### Calculated work function, density of states near the Fermi level and maximum atomic spin moment of films with (110) faces

The table lists work function, density of states near the Fermi level and maximum atomic spin moment for 9 films with (110) faces, calculated with PBE in Quantum ESPRESSO.

| crystal | crystal structure | film | work function (eV) | DOS within 0.2 eV of the Fermi level (states/eV per atom) | max. spin moment of an atom (μB) |
|---|---|---|---|---|---|
| MnPtSb(110) | half-Heusler | 8.8 Å | 4.499 | 0.39 | 3.9 |
| MnSb4(110) | C2/m | 3.9 Å | 4.336 | 0.57 | 3.7 |
| FeCu3(110) | P4/mmm | 7.2 Å | 4.462 | 0.63 | 2.9 |
| HfCoSi(110) | – | 8 Å, Co at the surface | 3.765 | 0.76 | 0.0 |
| MnFeNi4Si2(110) | – | 8 Å, Fe at the surface | 4.695 | 0.83 | 3.2 |
| VAlCoCu(110) | P4mm | 5.9 Å | 4.595 | 0.91 | 0.0 |
| FeNi(110) | P4/nmm | 3.5 Å | 4.531 | 1.25 | 2.9 |
| FeNi3Pt2(110) | – | 12 Å, Fe at the surface | 4.536 | 1.27 | 3.1 |
| NiPt(110) | – | 12 Å, Pt at the surface | 5.274 | 1.50 | 0.9 |

MnPtSb(110) has the lowest density of states near the Fermi level in the table, at 0.39 states/eV per atom. The highest density of states near the Fermi level, 1.50 states/eV per atom, is found for NiPt(110). Crystals with a larger work function tend to have a higher density of states near the Fermi level. The tendency does not hold in every case. Compare MnPtSb(110) and HfCoSi(110): the former has the larger work function (4.499 eV against 3.765 eV), but its density of states near the Fermi level is lower (0.39 states/eV per atom against 0.76 states/eV per atom). Among the 4 crystals that contain nickel, the density of states near the Fermi level averages 1.21 states/eV per atom. The other crystals average 0.65 states/eV per atom. For MnPtSb(110) and FeNi3Pt2(110), the work function is 4.499 eV and 4.536 eV respectively, nearly the same, whereas the density of states near the Fermi level is 0.39 states/eV per atom and 1.27 states/eV per atom.